For 12 crystals that contain hafnium we calculated the minimum direct gaps with WC in FLEUR MaX-R8.1, and the results are in the table below. We relaxed the structures with PBE first and then ran the calculations on them. The mean atomic mass column is taken from the formula rather than from the calculations.

| crystal | minimum direct gap (eV) | mean atomic mass (u) |
|---|---|---|
| HfSi3C4 (P3m1) | 0.884 | 38.8 |
| HfAg4S4 (I-42m) | 1.431 | 82.0 |
| HfTiPb2O6 (P4/mmm) | 1.662 | 73.7 |
| HfSi2GeO8 (P2/m) | 1.851 | 36.3 |
| HfSnO4 (Cmmm) | 2.071 | 60.2 |
| HfGeO3 (Amm2) | 2.980 | 59.8 |
| Zr2HfO6 (P-3m1) | 3.592 | 50.8 |
| Sr3Hf2O7 (I4/mmm) | 3.745 | 61.0 |
| ZrHfO4 (Pc) | 3.787 | 55.6 |
| CaHfO3 (cubic perovskite) | 3.860 | 53.3 |
| SrHfO3 (R3m) | 4.007 | 62.8 |
| ZrHf3O8 (I-42m) | 4.448 | 62.9 |

There is no clear pattern linking the minimum direct gap to the mean atomic mass in this table.